Here we have 10 crystals of three elements. For each one the table gives the minimum optical phonon frequency and maximum zone-centre phonon frequency without LO shift. These are calculated values, from PET-OMat-S runs in UPET 0.3.1.

```json
[
  {"crystal": "Ta3Si3C5", "structure": "Cm", "min. optical phonon at Γ (cm⁻¹)": 98, "max. phonon at Γ, no LO shift (cm⁻¹)": 857},
  {"crystal": "TiAl8Cu3", "structure": "C222", "min. optical phonon at Γ (cm⁻¹)": -74, "max. phonon at Γ, no LO shift (cm⁻¹)": 387},
  {"crystal": "Tl5AgSe3", "structure": "P-62m", "min. optical phonon at Γ (cm⁻¹)": -46, "max. phonon at Γ, no LO shift (cm⁻¹)": 163},
  {"crystal": "Ni7IrSi4", "structure": "P-3m1", "min. optical phonon at Γ (cm⁻¹)": 66, "max. phonon at Γ, no LO shift (cm⁻¹)": 395},
  {"crystal": "Ti2NbN3", "structure": "P-3m1", "min. optical phonon at Γ (cm⁻¹)": 131, "max. phonon at Γ, no LO shift (cm⁻¹)": 568},
  {"crystal": "LaAlO3", "structure": "cubic perovskite", "min. optical phonon at Γ (cm⁻¹)": 135, "max. phonon at Γ, no LO shift (cm⁻¹)": 645},
  {"crystal": "NbCoB", "structure": "P-62m", "min. optical phonon at Γ (cm⁻¹)": 168, "max. phonon at Γ, no LO shift (cm⁻¹)": 525},
  {"crystal": "MgZn2Ag", "structure": "Heusler", "min. optical phonon at Γ (cm⁻¹)": 111, "max. phonon at Γ, no LO shift (cm⁻¹)": 226},
  {"crystal": "HfTi2N3", "structure": "I4/mmm", "min. optical phonon at Γ (cm⁻¹)": 153, "max. phonon at Γ, no LO shift (cm⁻¹)": 587},
  {"crystal": "Ca2NiH4", "structure": "Cmmm", "min. optical phonon at Γ (cm⁻¹)": -276, "max. phonon at Γ, no LO shift (cm⁻¹)": 1466}
]
```

Look at the maximum zone-centre phonon frequency without LO shift and minimum optical phonon frequency columns side by side. No clear trend appears in this set. Which crystal has the highest minimum optical phonon frequency? It is NbCoB, at 168 cm⁻¹. The lowest belongs to Ca2NiH4, at -276 cm⁻¹. Read the minus signs in this table with care. Each negative phonon frequency marks an imaginary frequency. So the structure, in this form, is not stable.